## Mean nearest-neighbour distance and maximum zone-centre phonon frequency without LO shift of crystals of space group I4/m

For 17 crystals of space group I4/m I calculated the mean nearest-neighbour distance and maximum zone-centre phonon frequency without LO shift with MACE-MPA-0, running the calculations in MACE. The table lists the results.

| crystal | mean nearest-neighbour distance (Å) | max. phonon at Γ, no LO shift (cm⁻¹) |
|---|---|---|
| Lu2YAlO6 | 1.996 | 821.0 |
| Sr2CaRuO6 | 2.106 | 719.9 |
| Ca2TiRuO6 | 2.061 | 760.3 |
| Sr2NbAlO6 | 2.095 | 792.4 |
| Sr2NbRuO6 | 2.143 | 682.7 |
| Lu2TiAlO6 | 1.962 | 764.6 |
| Ca2NbBiO6 | 2.141 | 753.0 |
| Sr2TaBiO6 | 2.166 | 730.8 |
| La2SnPbSe6 | 2.778 | 196.3 |
| Mg2HfSnO6 | 2.095 | 883.3 |
| LaLu2AlO6 | 2.009 | 828.6 |
| Sr2TiRuO6 | 2.114 | 697.1 |
| NbSnPb2O6 | 2.180 | 477.2 |
| La2SnPbO6 | 2.175 | 669.9 |
| Sr2TiNbO6 | 2.136 | 704.0 |
| La2GePbO6 | 2.071 | 646.4 |
| TiRuPb2O6 | 2.130 | 705.3 |

Of all the crystals here, Mg2HfSnO6 has the highest maximum zone-centre phonon frequency without LO shift (883.3 cm⁻¹) and La2SnPbSe6 the lowest maximum zone-centre phonon frequency without LO shift (196.3 cm⁻¹). I see a tendency for crystals with a larger mean nearest-neighbour distance to have a lower maximum zone-centre phonon frequency without LO shift, with some exceptions. Against this tendency, the maximum zone-centre phonon frequency without LO shift of Ca2NbBiO6 (753.0 cm⁻¹) is higher than that of La2GePbO6 (646.4 cm⁻¹), although Ca2NbBiO6 has a larger mean nearest-neighbour distance (2.141 Å against 2.071 Å).